## Mean nearest-neighbour distance and band gap across a set of crystals of space group Imma

The table gives calculated values of the mean nearest-neighbour distance and band gap for 8 crystals of space group Imma. The calculations were done in SIESTA with WC.

```
crystal   mean nearest-neighbour distance (Å)  band gap (eV)
HfNbN2                                 2.2175           0.00
CaZn2                                  2.7511           0.00
ZnCdSnO4                               2.0616           0.31
MoSnS4                                 2.4432           0.00
SrSnO3                                 2.1608           1.57
ZnCdGeO4                               1.9844           0.48
CaLi2                                  3.0489           0.00
ZnCdSiO4                               1.8966           1.11
```

On the whole, the band gap tends to be smaller where the mean nearest-neighbour distance is larger. An exception is SrSnO3: its mean nearest-neighbour distance is larger than that of ZnCdGeO4 (2.1608 Å against 1.9844 Å), yet its band gap is larger (1.57 eV against 0.48 eV). A mean band gap of 0.87 eV is found for the 4 crystals that contain oxygen, while the other crystals have a mean of 0.00 eV. The series ZnCdSiO4 1.11 eV, ZnCdGeO4 0.48 eV, ZnCdSnO4 0.31 eV changes only one element, which moves down a group of the periodic table. The band gap decreases at each step.

Calculations of this kind say nothing about whether all of these crystals can be made, and a few of them are known only on paper.